For 13 crystals of space group R3m we calculated the formation energy and minimum optical phonon frequency with PBE in VASP, and the table collects those values.

```
crystal	formation energy (eV/atom)	min. optical phonon at Γ (cm⁻¹)
VGaC2	0.358	154
GeSb7	0.049	44
SiGe3	0.017	66
CdSnSb2	-0.004	31
Al4Sb2AsP	-0.298	44
Al4P3N	-0.581	84
ZrMoCN	-0.742	142
Zr2Co2SbAs	-0.805	130
MgCdTeS	-0.810	53
MgSe	-1.256	36
AlInCdO4	-1.873	70
MgZnO2	-2.040	120
ScZnGaO4	-2.327	99
```

The formation energy spans from −2.327 eV/atom for ScZnGaO4 up to 0.358 eV/atom for VGaC2. So here the minimum optical phonon frequency doesn't follow the formation energy in any obvious way.